The values in the table were not taken from experiment but calculated with r2SCAN in the unnamed plane-wave code: they gave the mean nearest-neighbour distance and minimum direct gap of 15 crystals that contain magnesium.

```
crystal,structure,mean nearest-neighbour distance (Å),minimum direct gap (eV)
MgCd2Te3,Cmc2_1,2.812,1.78
MgCdTe2,I-42d,2.808,2.10
Mg5CdTe6,P31m,2.801,2.73
MgCd5Se6,P3m1,2.635,1.31
Mg2Cd3Se5,I-4m2,2.608,1.80
Mg3Zn2Hg3Se8,Cmm2,2.527,1.05
MgCd5S6,Cm,2.505,1.89
MgZn2Se3,Pmm2,2.475,2.21
Mg2ZnSe2S,I-4m2,2.466,2.75
Ca2MgTeO6,Fm-3m,2.076,3.82
YMgGaSnN4,Pm,2.045,1.29
Mg2ZnO3,P6_3/mmc,2.007,3.13
Mg2HfGeO6,R3,1.953,4.83
MgGa2O4,R3m,1.931,3.31
MgSiO3,Cmcm,1.844,6.02
```

In this set, the minimum direct gap ranged from 1.05 eV for Mg3Zn2Hg3Se8 to 6.02 eV for MgSiO3. The table showed a tendency for the minimum direct gap to be smaller in crystals whose mean nearest-neighbour distance was larger. One exception was Mg5CdTe6. Its mean nearest-neighbour distance of 2.801 Å was larger than the 2.045 Å of YMgGaSnN4, but its minimum direct gap of 2.73 eV was larger than the 1.29 eV of YMgGaSnN4. A useful comparison was that of Ca2MgTeO6 with YMgGaSnN4. Their mean nearest-neighbour distances of 2.076 Å and 2.045 Å were almost equal, while their minimum direct gaps of 3.82 eV and 1.29 eV were not.